Using VASP 6.6.1 at the r2SCAN level, we calculated the substitution energy, maximum gap near the Fermi level and change in volume per atom of 10 point defects in crystals that contain oxygen. The results are tabulated below.

```
crystal     crystal structure                      defect  substitution energy (eV)  max. gap near the Fermi level (eV)  change in volume (%)
Mg3ZnGe2O8               R-3m  Si-doped, cell of 28 atoms                    -3.145                               3.351                 -1.67
ZnO                  wurtzite  Be-doped, cell of 36 atoms                    -2.133                               1.394                 -2.81
ZnCdO2                   P3m1   F-doped, cell of 32 atoms                    -0.857                               0.206                  1.16
TiZn2O4                P4_322  Zr-doped, cell of 28 atoms                    -0.532                               2.888                  2.37
Ba2TiSnO6               Fm-3m  In-doped, cell of 40 atoms                     2.039                               3.401                  1.18
BaCu2O2              I4_1/amd   K-doped, cell of 30 atoms                     2.791                               2.051                  0.12
GaAgO2                   R-3m   S-doped, cell of 28 atoms                     2.921                               1.086                  4.16
MgWO4                    P2/c  In-doped, cell of 24 atoms                     4.170                               3.562                  3.08
MgScGaO4                  R3m  Ag-doped, cell of 28 atoms                     6.900                               1.852                  2.37
Sc2Si2O7                Fd-3m  Sn-doped, cell of 44 atoms                     7.734                               2.618                  1.21
```

- The substitution energy and the change in volume per atom broadly move together: crystals with a higher substitution energy mostly show a larger change in volume per atom.
- Sn-doped Sc2Si2O7 and S-doped GaAgO2 go against this tendency. Sn-doped Sc2Si2O7 has the higher substitution energy (7.734 eV against 2.921 eV), yet its change in volume per atom is smaller (1.21 % against 4.16 %).
- S-doped GaAgO2 tops the table for change in volume per atom with 4.16 %, while Be-doped ZnO comes last with -2.81 %.

Defect energies are given for neutral defects, with atoms exchanged with the pure elements.